This covers 11 gallium vacancies in crystals that contain arsenic. The maximum shift of a host atom and defect formation energy in the table were all obtained from PET-MAD-S 1.6 calculations in UPET.

| crystal | crystal structure | defect | max. shift of a host atom (Å) | defect formation energy (eV) |
|---|---|---|---|---|
| Ga3AlAs4 | Pm | Ga vacancy (site 5 of 6), cell of 31 atoms | 0.188 | 3.606 |
| Ga2InAs3 | Imm2 | Ga vacancy, cell of 29 atoms | 0.241 | 3.665 |
| Ga2SbAs | P3m1 | Ga vacancy (next to 1 As and 3 Sb), cell of 35 atoms | 0.377 | 2.221 |
| Ga3InAsP3 | Cm | Ga vacancy (site 3 of 3), cell of 31 atoms | 0.199 | 4.305 |
| AlGa3Bi2As2 | P3m1 | Ga vacancy (site 2 of 3), cell of 31 atoms | 0.396 | 1.980 |
| Al2GaAs2P | P3m1 | Ga vacancy, cell of 23 atoms | 0.199 | 3.802 |
| AlGa2Sb2As | Cm | Ga vacancy (next to 1 As and 3 Sb), cell of 35 atoms | 0.337 | 2.636 |
| Ga5Sb3As2 | R3m | Ga vacancy (site 2 of 5), cell of 29 atoms | 0.348 | 2.973 |
| Ga4AsPN2 | P3m1 | Ga vacancy (next to 3 As and 1 P), cell of 31 atoms | 0.335 | 1.286 |
| Ga2AsN | P-4m2 | Ga vacancy, cell of 31 atoms | 0.493 | 1.567 |
| Al5Ga2As7 | C2 | Ga vacancy, cell of 27 atoms | 0.152 | 4.151 |

Crystals with a higher defect formation energy mostly have a smaller maximum shift of a host atom, though not in every case. One exception is the Ga vacancy in Ga2SbAs compared with the Ga vacancy in Ga4AsPN2: the defect formation energy of the Ga vacancy in Ga2SbAs is higher (2.221 eV against 1.286 eV), but its maximum shift of a host atom is larger, at 0.377 Å against 0.335 Å. The defect formation energy ranges from 1.286 eV for the Ga vacancy in Ga4AsPN2 up to 4.305 eV for the Ga vacancy in Ga3InAsP3. These are neutral defects, with energies given for atom exchange with the pure elements.